Calculations with r2SCAN in the unnamed code give the c-axis Drude plasma energy, phonon-limited resistivity at 300 K and c-axis product of resistivity and mean free path of the 6 crystals that contain nickel shown in the table. The mean atomic mass follows from the formula alone and is not computed.

```
crystal	structure	c-axis Drude plasma energy (eV)	mean atomic mass (u)	resistivity from phonons at 300 K (μΩ cm)	c-axis product of resistivity and mean free path (×10⁻¹⁶ Ω m²)
Al3Ni2Rh	P4/mmm	5.8	50.21	8	9.8
HfNi2Si2	I4/mmm	6.7	70.41	12	7.1
ZrNi2Si2	I4/mmm	6.5	52.96	13	7.1
TaNi	P4/nmm	3.9	119.82	16	14.8
TaNi2Si2	I4/mmm	4.6	70.90	25	11.9
NbNi2Si2	I4/mmm	4.2	53.29	28	12.1
```

- Crystals with a higher c-axis Drude plasma energy tend to have a lower phonon-limited resistivity at 300 K.
- Compare HfNi2Si2 and Al3Ni2Rh: the c-axis Drude plasma energy is 6.7 eV for HfNi2Si2 and 5.8 eV for Al3Ni2Rh, so HfNi2Si2 has the higher c-axis Drude plasma energy. Its phonon-limited resistivity at 300 K, however, is higher: 12 μΩ cm against 8 μΩ cm.
- The phonon-limited resistivity at 300 K is highest for NbNi2Si2 and lowest for Al3Ni2Rh, at 28 μΩ cm and 8 μΩ cm respectively.